Calculations with PBE+U in VASP 6.6.1 gave the maximum atomic spin moment, formation energy and volume per atom of 10 crystals of space group P6_3/mmc. The table below shows the results.

| crystal | max. spin moment of an atom (μB) | formation energy (eV/atom) | volume per atom (Å³) |
|---|---|---|---|
| Gd9W4Sb | 7.1 | 0.091 | 27.3 |
| Gd10Cd3Rh | 7.1 | −0.262 | 29.5 |
| Eu2Ga3Ni | 6.7 | −0.421 | 20.7 |
| EuZnGe | 6.7 | −0.526 | 24.4 |
| EuMg2Cu9 | 6.7 | −0.118 | 15.3 |
| Cs3Mn2FeF9 | 4.7 | −2.929 | 17.5 |
| Ba3MnMo2O9 | 4.6 | −2.619 | 14.4 |
| AlGaCo2O5 | 2.7 | −2.044 | 11.0 |
| AlGaCo4O7 | 2.7 | −1.807 | 11.4 |
| RbNiF3 | 1.8 | −2.646 | 14.7 |

The table holds 3 crystals that contain oxygen. The mean maximum atomic spin moment is 3.3 μB for these and 5.8 μB for the rest. The table shows a tendency. The larger the maximum atomic spin moment, the larger the volume per atom, in most cases. The tendency does not hold for AlGaCo2O5 and RbNiF3. The maximum atomic spin moment of AlGaCo2O5 is larger: 2.7 μB against 1.8 μB. But its volume per atom is smaller: 11.0 Å³ against 14.7 Å³.